Below are the mean nearest-neighbour distance and density of 10 crystals of space group R-3m that contain boron. They were calculated, not measured. The method was PET-MAD-S 1.6, and the program was UPET 0.3.1. The mean atomic mass depends only on the formula. It is not an output of the calculations.

```
crystal    mean atomic mass (u)  mean nearest-neighbour distance (Å)  density (g/cm³)
B                          10.8                               1.7216             2.52
B13N2                      11.2                               1.5960             2.61
B4C3                       11.3                               1.6149             2.90
B6As                       20.0                               1.7826             3.60
Li4GaBSb2                  44.0                               2.7342             4.25
InBN2                      38.4                               2.0152             6.99
TaV2B6                     38.6                               1.9334             7.79
TaSiB2                     57.7                               2.1990             8.67
ZrTaB2                     73.4                               2.3498             9.07
Ta2VB6                     53.1                               1.9498            10.13
```

Crystals with a higher density mostly have a higher mean atomic mass as well. Compare InBN2 with Li4GaBSb2. InBN2 has the higher density of the two, 6.99 g/cm³ against 4.25 g/cm³. Its mean atomic mass is still lower, 38.4 u against 44.0 u. This pair is an exception. Li4GaBSb2 has the heavier atoms of the two. It is nevertheless the less dense one. Its atoms take up more room: 17.2 Å³ against 9.1 Å³ for InBN2. Density is mean atomic mass over volume per atom. The larger volume therefore explains the difference. Ta2VB6 has the highest density of the table, 10.13 g/cm³. B has the lowest, 2.52 g/cm³. Split the table into the 4 crystals that contain tantalum and the others. The mean density is 8.92 g/cm³ in the first group. It is 3.81 g/cm³ in the second.